This update covers 10 crystals that contain bismuth, with the band gap and minimum optical phonon frequency of each calculated with rVV10 in the unnamed code.

\begin{tabular}{lrrr}
\hline
crystal & structure & band gap (eV) & min. optical phonon at Γ (cm⁻¹) \\
\hline
GeBiTe3 & P-31m & 0.00 & 18.2 \\
In2Bi2Sb2Te9 & C2/m & 0.00 & 27.5 \\
Pb2Bi2Te5 & P-3m1 & 0.00 & 23.8 \\
Ge2Bi2Te5 & P-3m1 & 0.00 & 29.3 \\
In2GeBi2Te7 & P-3m1 & 0.00 & -63.9 \\
BiCl & C2/m & 0.19 & 27.9 \\
GeBi2Se4 & R3m & 0.24 & 31.4 \\
BiBr & C2/m & 0.29 & 24.1 \\
BiS2 & C2/m & 0.97 & 23.4 \\
BiTeI & P6\_3mc & 1.03 & 19.3 \\
\hline
\end{tabular}

Across these crystals, the minimum optical phonon frequency does not follow the band gap in any obvious direction. Splitting the table, we find a mean band gap of 0.06 eV for the 4 crystals that contain germanium and 0.41 eV for the others.

In the table above, a negative frequency stands for an imaginary one. Any imaginary frequency means the structure is not stable in this form.